**Tabulated density and volume per atom of crystals that contain scandium**

The table below lists the density and volume per atom of 12 crystals that contain scandium, calculated with HSEsol in the unnamed plane-wave code. The mean atomic mass in the table is not a calculated result but follows directly from the chemical formula.

| crystal | structure | density (g/cm³) | volume per atom (Å³) | mean atomic mass (u) |
|---|---|---|---|---|
| Ca2ScRuO6 | Fm-3m | 4.489 | 11.92 | 32.2 |
| Sc2AlSi2 | Immm | 3.363 | 17.09 | 34.6 |
| Sr2ScRuO6 | Fm-3m | 5.624 | 12.32 | 41.7 |
| Sc2GaC | P6_3/mmc | 4.218 | 16.89 | 42.9 |
| MgScCu2 | Heusler | 5.113 | 15.94 | 49.1 |
| MgScZn2 | Heusler | 4.796 | 17.31 | 50.0 |
| Ba2ScRuO6 | Fm-3m | 6.600 | 13.00 | 51.7 |
| ScSbS2 | C2/c | 4.171 | 22.98 | 57.7 |
| Sc2BiSbS4 | C2 | 4.859 | 23.45 | 68.6 |
| MgScAg2 | Heusler | 6.365 | 18.59 | 71.3 |
| ScBiS2 | C2/c | 5.522 | 23.91 | 79.5 |
| MgScAu2 | Heusler | 10.680 | 18.00 | 115.8 |

In general, a larger volume per atom goes with a higher mean atomic mass, although the trend is not strict. The comparison of Sc2AlSi2 with Ba2ScRuO6 departs from the trend: the volume per atom is 17.09 Å³ for Sc2AlSi2 and 13.00 Å³ for Ba2ScRuO6, but the mean atomic mass is 34.6 u and 51.7 u, so Sc2AlSi2 has the lower value. Averaged over the 3 crystals that contain sulfur, the volume per atom is 23.45 Å³. For the remaining crystals the mean is 15.67 Å³.